Recorded below are the elastic constant C11, Debye temperature and density of states near the Fermi level of 14 crystals of three elements. Every value was calculated with PBE using Quantum ESPRESSO.

```
crystal          structure  C11 (GPa)  elastic Debye temperature (K)  DOS within 0.2 eV of the Fermi level (states/eV per atom)
Rb2WBr6              Fm-3m      14.47                          105.9                                                      1.264
ScGaO3    cubic perovskite     339.67                          638.0                                                      1.014
MgNi3C               Pm-3m     320.36                          456.2                                                      0.876
Ti3CdC               Pm-3m     305.37                          548.9                                                      0.723
Al4RhRu3             Im-3m     318.05                          508.1                                                      0.711
Nb3CN2               P-6m2     528.56                          709.3                                                      0.415
BaMoO3    cubic perovskite     300.09                          498.4                                                      0.397
HfTi2N3              P-3m1     475.57                          679.7                                                      0.366
ZrRu3C               Pm-3m     514.52                          556.4                                                      0.310
ZrHfN2               P-6m2     499.00                          553.6                                                      0.268
Hf4CN3               Pm-3m     565.16                          519.3                                                      0.263
SrTaO3    cubic perovskite     377.04                          449.4                                                      0.238
Hf2CN               P4/mmm     508.63                          551.5                                                      0.220
InBiN2              P4/mmm     218.72                          364.6                                                      0.201
```

Sorting the table by Debye temperature shows the elastic constant C11 increasing for the most part. An exception is ScGaO3: its Debye temperature is higher than that of Hf4CN3 (638.0 K against 519.3 K), yet its elastic constant C11 is lower (339.67 GPa against 565.16 GPa). The same holds for Ti3CdC relative to SrTaO3. Its Debye temperature is higher (548.9 K against 449.4 K), while its elastic constant C11 is lower (305.37 GPa against 377.04 GPa). Of the crystals in the table, Hf4CN3 has the highest elastic constant C11, at 565.16 GPa, and Rb2WBr6 the lowest, at 14.47 GPa. A mean elastic constant C11 of 512.09 GPa is found for the 4 crystals that contain hafnium, and of 323.69 GPa for the rest.